The table lists 7 crystals that contain calcium together with their net spin moment per atom and density of states near the Fermi level, as calculated with r2SCAN+rVV10 in VASP 6.6.1. Before these calculations, we relaxed all structures with PBEsol. The mean atomic mass needs no calculation, since the formula fixes it.

| crystal | structure | net moment per atom (μB) | DOS within 0.2 eV of the Fermi level (states/eV per atom) | mean atomic mass (u) |
|---|---|---|---|---|
| Ca2TiFeO6 | P4/mmm | 0.27 | 0.25 | 28 |
| SrCaCr2O5 | Pmmm | 0.58 | 0.54 | 35 |
| SrCaMn2O5 | Pmmm | 0.77 | 0.11 | 35 |
| SrCaCo2O5 | Pmmm | 0.59 | 0.43 | 36 |
| CaMnSi | P4/nmm | 0.77 | 0.65 | 41 |
| Ca2FeMoSi2 | P-4m2 | 0.37 | 0.47 | 48 |
| CaNi5 | P6/mmm | 0.42 | 0.89 | 56 |

Knowing the mean atomic mass of a crystal in this table tells us little about its net spin moment per atom. Averaged over the 3 crystals that contain strontium, the net spin moment per atom is 0.65 μB. The other crystals average 0.46 μB.